Crystals of space group P3m1 that contain nitrogen: lattice parameter a and density

The table lists the lattice parameter a and density of 13 crystals of space group P3m1 that contain nitrogen, calculated with r2SCAN+rVV10 in VASP. Unlike the other columns, the mean atomic mass follows from the formula rather than from the calculations.

| crystal | mean atomic mass (u) | a (Å) | density (g/cm³) |
|---|---|---|---|
| AlB5As2N4 | 23.91 | 2.7016 | 3.6 |
| HfTiNb2C2N2 | 58.03 | 3.0679 | 8.9 |
| ZrHfCN | 73.93 | 3.2002 | 10.0 |
| AlB3Sb2N2 | 41.37 | 2.7607 | 4.7 |
| InB2SbN2 | 47.70 | 2.7927 | 6.6 |
| Ga3B3AsN5 | 32.21 | 2.8053 | 5.3 |
| Ga3Sb2As3N4 | 61.12 | 3.1534 | 5.9 |
| Ga3B3PN5 | 28.55 | 2.7845 | 4.8 |
| Ga3B3SbN5 | 36.12 | 2.8640 | 5.7 |
| In2B4PN5 | 31.16 | 2.7319 | 4.6 |
| AlGa2BN4 | 29.16 | 2.9440 | 5.3 |
| ScAlGaN3 | 30.61 | 3.0218 | 5.3 |
| CrMoCN | 43.49 | 2.8025 | 7.8 |

The density and the lattice parameter a mostly increase together across the table. Compare InB2SbN2 and AlGa2BN4. The density of InB2SbN2 is higher, 6.6 g/cm³ against 5.3 g/cm³, yet its lattice parameter a of 2.7927 Å is smaller than the 2.9440 Å of AlGa2BN4. Down the group, the lattice parameter a grows steadily: Ga3B3PN5 2.7845 Å, Ga3B3AsN5 2.8053 Å, Ga3B3SbN5 2.8640 Å. ZrHfCN has the largest lattice parameter a in the table, at 3.2002 Å, and AlB5As2N4 the smallest, at 2.7016 Å. The mean lattice parameter a is 2.7981 Å over the 8 crystals that contain boron and 3.0492 Å over the others.